**Films with (100) faces: density of states near the Fermi level and surface energy**

The following values of density of states near the Fermi level and surface energy were obtained by calculation for 15 films with (100) faces. All calculations used r2SCAN as implemented in GPAW.

\begin{tabular}{lrrrr}
\hline
crystal & crystal structure & film & DOS within 0.2 eV of the Fermi level (states/eV per atom) & surface energy (J/m²) \\
\hline
MgAlB4(100) & Immm & 4.6 Å & 0.339 & 2.730 \\
HfSi(100) & Pnma & 17.1 Å & 0.434 & 2.625 \\
TiMoSi2(100) & Pmn2\_1 & 7.9 Å & 0.661 & 2.016 \\
TaSiAs(100) & P4/nmm & 10.4 Å & 0.414 & 2.011 \\
Nb3Al8(100) & C2/m & 13.8 Å & 0.343 & 1.983 \\
Cu2Pt(100) & I4/mmm & 6.9 Å & 0.423 & 1.938 \\
Hf2Al3(100) & Fdd2 & 9.5 Å & 0.643 & 1.919 \\
CoPtSiGe(100) & Pmn2\_1 & 7.0 Å & 0.600 & 1.867 \\
TiAl(100) & P4/nmm & 9.8 Å & 0.875 & 1.793 \\
NbO2(100) & C2/m & 18.4 Å & 0.313 & 1.530 \\
AlCu3(100) & Pmmn & 4.2 Å & 0.420 & 1.439 \\
Ag5Au4(100) & I4/mmm & 8.6 Å & 0.283 & 1.109 \\
PdPtSiGe(100) & Pmn2\_1 & 3.6 Å & 0.593 & 1.054 \\
In(100) & I4/mmm & 11.5 Å & 0.514 & 0.479 \\
Au4IN(100) & I-4m2 & 14.4 Å & 0.102 & 0.474 \\
\hline
\end{tabular}

The highest density of states near the Fermi level in the table is that of TiAl(100), at 0.875 states/eV per atom, and the lowest is that of Au4IN(100), at 0.102 states/eV per atom. In this table the density of states near the Fermi level and the surface energy show no clear relation.